**Formation energy and net spin moment per atom of crystals of space group R3m**

Here you will find calculated values of the formation energy and net spin moment per atom for 10 crystals of space group R3m. The calculations were done with PBE in SIESTA. The mean atomic mass needs no calculation. It is given by the formula of each crystal.

```
crystal,formation energy (eV/atom),net moment per atom (μB),mean atomic mass (u)
Mn2CoAgSb2,0.1148,1.344,87
Mn2CoCuSb2,0.0209,1.333,79
Mn2CoAuSb2,0.0162,1.342,102
MnCdS2,-0.6545,1.250,58
GaInFeO4,-1.5539,0.595,43
LuCoNiO4,-1.7304,0.540,51
V3MnAg2O8,-1.7377,0.571,39
LuFeCoO4,-1.9007,1.131,51
Li2V3MnO8,-2.3001,0.571,25
NaTi4BiO8,-2.4431,0.148,39
```

The largest net spin moment per atom in the table belongs to Mn2CoAgSb2, at 1.344 μB. The smallest belongs to NaTi4BiO8, at 0.148 μB. As a general tendency, the formation energy is higher where the net spin moment per atom is larger.

Not every pair follows the trend. LuFeCoO4, whose net spin moment per atom is larger than that of LuCoNiO4 (1.131 μB versus 0.540 μB), has a formation energy of −1.9007 eV/atom, which is lower than the −1.7304 eV/atom found for LuCoNiO4. Consider Mn2CoCuSb2 1.333 μB, Mn2CoAgSb2 1.344 μB, Mn2CoAuSb2 1.342 μB. Here a single element moves down its group, yet the net spin moment per atom follows no single direction. If the table is split into the 6 crystals that contain oxygen and the rest, the mean net spin moment per atom is 0.593 μB for the first group and 1.317 μB for the second.